Here we have calculated the Young's modulus, maximum zone-centre phonon frequency without LO shift, longitudinal speed of sound and elastic constant C33 for 9 crystals that contain titanium, using PET-OMat-S as the method and UPET as the program, and collected the results in a table.

| crystal | Young's modulus (GPa) | max. phonon at Γ, no LO shift (cm⁻¹) | longitudinal speed of sound (km/s) | C33 (GPa) |
|---|---|---|---|---|
| TiNi2W (P4/mmm) | 187 | 237.59 | 5.113 | 281 |
| TiCoCuRu (P4mm) | 190 | 271.27 | 5.548 | 282 |
| Ti3Co4Rh (R-3m) | 137 | 313.22 | 5.618 | 283 |
| Ti5Co11 (P4mm) | 177 | 314.32 | 5.756 | 218 |
| Sc2TiBiO6 (R3) | 122 | 600.92 | 5.762 | 135 |
| TiAl2Ag (P-6m2) | 141 | 317.98 | 5.891 | 179 |
| TiTaC2 (P4/mmm) | 459 | 621.94 | 7.370 | 601 |
| TiNbPC (R3m) | 282 | 569.88 | 7.734 | 322 |
| TiCrC2 (P4/mmm) | 367 | 663.66 | 8.739 | 476 |

As a rule of thumb for this table, a higher longitudinal speed of sound mostly comes with a higher maximum zone-centre phonon frequency without LO shift, even if not every pair of crystals follows it. We should not expect the rule to hold for every pair. For TiAl2Ag and Sc2TiBiO6, the longitudinal speed of sound values are 5.891 km/s and 5.762 km/s, so TiAl2Ag has the higher one, but the maximum zone-centre phonon frequency without LO shift values are 317.98 cm⁻¹ and 600.92 cm⁻¹, and the maximum zone-centre phonon frequency without LO shift of TiAl2Ag is lower.